**On the minimum direct gap and density of crystals that contain nitrogen**

Calculations with vdW-DF3-opt1 in Quantum ESPRESSO provide the minimum direct gap and density of the 13 crystals that contain nitrogen gathered in the table below. Unlike the other columns, the mean atomic mass requires no calculation of this kind, since it is fixed by the formula alone.

```
crystal  structure  mean atomic mass (u)  minimum direct gap (eV)  density (g/cm³)
ZrZnN2        P3m1                  46.2                    2.643            6.296
GaN      NiAs type                  41.9                    1.493            7.140
Mg2AsN3     Cmc2_1                  27.6                    2.663            3.755
MgZrN2        P3m1                  35.9                    2.929            4.722
GaN      rock salt                  41.9                    2.604            7.315
GaN       P4_2/mnm                  41.9                    1.792            5.794
Mg2SbN3     Cmc2_1                  35.4                    1.426            4.317
MgScNO      P4/mmm                  24.8                    0.826            3.926
GaN       wurtzite                  41.9                    1.779            6.064
ZrCdN2        P3m1                  57.9                    1.258            6.969
AlN      rock salt                  20.5                    5.588            4.081
InAlN2      Pmc2_1                  42.5                    1.335            5.479
Mg2PN3      Cmc2_1                  20.3                    4.461            3.095
```

The highest density in the table belongs to GaN (rock salt) and the lowest to Mg2PN3, the two values being 7.315 g/cm³ and 3.095 g/cm³. Comparing the density with the mean atomic mass, one finds that the two mostly rise together, a higher density going with a higher mean atomic mass in most of the table.

A departure from this tendency is seen for GaN (rock salt) and ZrZnN2. Of the two, GaN (rock salt) has the higher density, 7.315 g/cm³ compared with 6.296 g/cm³, whereas its mean atomic mass, 41.9 u, is lower than the 46.2 u of ZrZnN2. The lower density of ZrZnN2 may seem surprising, given that its atoms are heavier than those of GaN (rock salt). The explanation lies wholly in the volume per atom, which is 12.17 Å³ for ZrZnN2 and only 9.50 Å³ for GaN (rock salt), and density is the mean atomic mass divided by this volume. In the series Mg2PN3 3.095 g/cm³, Mg2AsN3 3.755 g/cm³, Mg2SbN3 4.317 g/cm³, where only one element changes as one moves down a group of the periodic table, the density rises at each step.